# Table of volume per atom and density for crystals of space group Cmce

Calculations with PBEsol in VASP 6.6.1 gave the volume per atom and density shown here. The table contains 11 crystals of space group Cmce. The mean atomic mass was taken from the formula, not from the calculations.

```
crystal,volume per atom (Å³),density (g/cm³),mean atomic mass (u)
Co,11.0,8.93,59
Ni,11.3,8.60,59
V,13.0,6.50,51
Ag,18.1,9.92,108
Ga,19.0,6.09,70
Li,19.8,0.58,7
Te,29.4,7.22,128
Bi,33.3,10.43,209
Na,35.9,1.06,23
K,73.4,0.88,39
Cs,129.2,1.71,133
```

Among these crystals, the density is highest for Bi (10.43 g/cm³). It is lowest for Li (0.58 g/cm³). Crystals with a higher mean atomic mass mostly have a higher density as well. This is a tendency, and exceptions occur. Cs and Co go against this tendency. Cs has the higher mean atomic mass of the two (133 u against 59 u). Yet its density is lower (1.71 g/cm³ against 8.93 g/cm³). Cs is less dense than Co. Its atoms are heavier. Each atom of Cs occupies 129.2 Å³, each atom of Co only 11.0 Å³. That difference in volume explains the density fully.